## Table of outward shift of the neighbours, defect formation energy and maximum shift of a host atom for point defects in crystals that contain tin

The table lists outward shift of the neighbours, defect formation energy and maximum shift of a host atom for 9 point defects in crystals that contain tin, all calculated with PBEsol in the unnamed code.

```
crystal     crystal structure                                             defect  mean outward shift of neighbours (Å)  defect formation energy (eV)  max. shift of a host atom (Å)
Sn4TeS7                     –   S vacancy (site 3 of 3), sheet, cell of 35 atoms                                 0.334                         2.073                          0.335
Ba3Sn2PbO9              P-3m1                       Sn vacancy, cell of 29 atoms                                 0.079                        11.179                          0.290
SnPb4TeSe4                 Cm  Sn-on-Se antisite (site 2 of 4), cell of 30 atoms                                 0.011                         2.467                          0.072
Ba2ZrSnO6              P4/mmm         O vacancy (next to 2 Zr), cell of 29 atoms                                 0.000                         6.678                          0.063
SiGe2Sn                  P3m1  Si-on-Ge antisite (site 4 of 4), cell of 32 atoms                                -0.040                         0.077                          0.044
NiCuAgSn               P2_1/m                       Cu vacancy, cell of 31 atoms                                -0.040                         0.090                          0.185
CuPd2Sn                P4/mmm                       Sn vacancy, cell of 31 atoms                                -0.052                         1.998                          0.092
CdSn3Se4                 R-3m  Cd-on-Sn antisite (site 2 of 2), cell of 32 atoms                                -0.085                         0.077                          0.086
Si3Ge3SnC                Pmm2                        C vacancy, cell of 31 atoms                                -0.107                        -0.199                          0.721
```

Range of defect formation energy: from -0.199 eV for the C vacancy in Si3Ge3SnC up to 11.179 eV for the Sn vacancy in Ba3Sn2PbO9. On the whole, defect formation energy and outward shift of the neighbours rise together. Where the defect formation energy is higher, the outward shift of the neighbours is mostly larger too. Not every pair follows the tendency. The defect formation energy of the O vacancy in Ba2ZrSnO6 is higher than that of the S vacancy in Sn4TeS7 (6.678 eV versus 2.073 eV), while its outward shift of the neighbours of 0.000 Å is smaller than the 0.334 Å of the S vacancy in Sn4TeS7.

For the defect energies, atoms are exchanged with the pure elements and the defects are neutral.